Crystals that contain tungsten: calculated volume per atom and Young's modulus

The table below lists the volume per atom and Young's modulus of 9 crystals that contain tungsten, which I calculated with PBEsol in GPAW 26.7.0. Mean atomic masses are taken from the formulas, not from the calculations.

```
crystal    structure  volume per atom (Å³)  Young's modulus (GPa)  mean atomic mass (u)
HfWC            P3m1                 13.82                    302                   125
TiWGe          P-62m                 15.45                    198                   101
WMoSi2Ge2       P4mm                 14.12                    398                    80
WO3           P6/mmm                 14.99                    287                    58
Ba2WTeO8         I-4                 16.63                     66                    60
NbW3            Cmmm                 16.06                    339                   161
W2Si3Ge         Cmmm                 13.79                    437                    87
WTeO6         P4/mmm                 13.49                    337                    51
WC         rock salt                 10.26                    466                    98
```

The data show an inverse link between volume per atom and Young's modulus, although some crystals may not follow it. One exception is WMoSi2Ge2: its volume per atom is larger than that of WTeO6 (14.12 Å³ against 13.49 Å³), yet its Young's modulus is higher (398 GPa against 337 GPa). No crystal in the table exceeds WC in Young's modulus (466 GPa), and none falls below Ba2WTeO8 (66 GPa). Mean Young's modulus: 230 GPa for the 3 crystals that contain oxygen, 357 GPa for the others.